**Point defects in crystals that contain oxygen: distance to the site's neighbours and substitution energy**

Here we have calculated the distance to the site's neighbours and substitution energy for 13 point defects in crystals that contain oxygen, using WC as the method and SIESTA 5.4.2 as the program, and collected the results in a table.

| crystal | crystal structure | defect | mean distance to neighbours (Å) | substitution energy (eV) |
|---|---|---|---|---|
| K2CaC2O6 | R-3m | Sr-doped, cell of 44 atoms | 2.68 | 0.627 |
| YAuO2 | P6_3/mmc | La-doped, cell of 32 atoms | 2.39 | 0.708 |
| PbO2 | P4_2/mnm | Br-doped, cell of 24 atoms | 2.72 | 0.751 |
| ZnCdO2 | R3m | Cl-doped, cell of 28 atoms | 2.52 | 1.232 |
| Cu2O | Pn-3m | F-doped, cell of 24 atoms | 1.98 | 1.309 |
| LaYNb2O8 | C2 | Ti-doped, cell of 24 atoms | 1.87 | 1.502 |
| SrTiO3 | I4/mcm | Sc-doped, cell of 40 atoms | 2.04 | 1.710 |
| SnO2 | P4_2/mnm | In-doped, +3% biaxial strain in the (001) plane, cell of 24 atoms | 2.16 | 1.895 |
| LuYTa2O8 | P2 | Ti-doped, cell of 24 atoms | 2.03 | 2.103 |
| WMoO6 | P4mm | Cr-doped, cell of 32 atoms | 1.77 | 2.115 |
| NaCNO | R3m | P-doped, cell of 32 atoms | 1.61 | 2.383 |
| HfTi3O8 | Cmmm | V-doped, cell of 24 atoms | 1.93 | 2.386 |
| MgZnO2 | R-3m | N-doped, +2.4% biaxial strain in the (0001) plane, cell of 28 atoms | 2.14 | 4.887 |

Of all the crystals listed, Br-doped PbO2 has the largest distance to the site's neighbours (2.72 Å) and P-doped NaCNO the smallest (1.61 Å). As a rule of thumb for this table, a higher substitution energy mostly comes with a smaller distance to the site's neighbours, even if not every pair of crystals follows it.

An exception can be found in N-doped MgZnO2 and Ti-doped LaYNb2O8. With 4.887 eV, N-doped MgZnO2 has a higher substitution energy than Ti-doped LaYNb2O8 with 1.502 eV, yet its distance to the site's neighbours (2.14 Å) is larger than the distance to the site's neighbours of Ti-doped LaYNb2O8 (1.87 Å). Another case worth looking at is In-doped SnO2, whose substitution energy of 1.895 eV is higher than the 1.309 eV of F-doped Cu2O, while its distance to the site's neighbours of 2.16 Å is nevertheless larger than the 1.98 Å we find for F-doped Cu2O.

We treat every defect as neutral, and the energies assume that atoms are exchanged with the pure elements.